Calculations with r2SCAN, performed in GPAW 26.7.0, provide the effective electron mass and band gap of the 7 crystals of space group Im-3m shown below.

```json
[
  {"crystal": "YAl3F12", "electron mass (mₑ)": 0.588, "band gap (eV)": 8.04},
  {"crystal": "Y3AlF12", "electron mass (mₑ)": 0.629, "band gap (eV)": 7.41},
  {"crystal": "Y3BiCl12", "electron mass (mₑ)": 0.517, "band gap (eV)": 4.24},
  {"crystal": "YBi3Cl12", "electron mass (mₑ)": 0.265, "band gap (eV)": 2.47},
  {"crystal": "Cs3RbAu4", "electron mass (mₑ)": 0.269, "band gap (eV)": 0.79},
  {"crystal": "CsRb3Au4", "electron mass (mₑ)": 0.262, "band gap (eV)": 0.55},
  {"crystal": "Cs3KAu4", "electron mass (mₑ)": 0.279, "band gap (eV)": 0.55}
]
```

- A mean band gap of 5.54 eV is found for the 4 crystals that contain yttrium, against 0.63 eV for all others in the table.
- As a rule, though with some exceptions, the effective electron mass is larger for crystals whose band gap is larger.
- The tendency does not hold for YBi3Cl12 and Cs3KAu4: YBi3Cl12 has the larger band gap of the two, 2.47 eV against 0.55 eV, but its effective electron mass, 0.265 mₑ, is smaller than that of Cs3KAu4, 0.279 mₑ.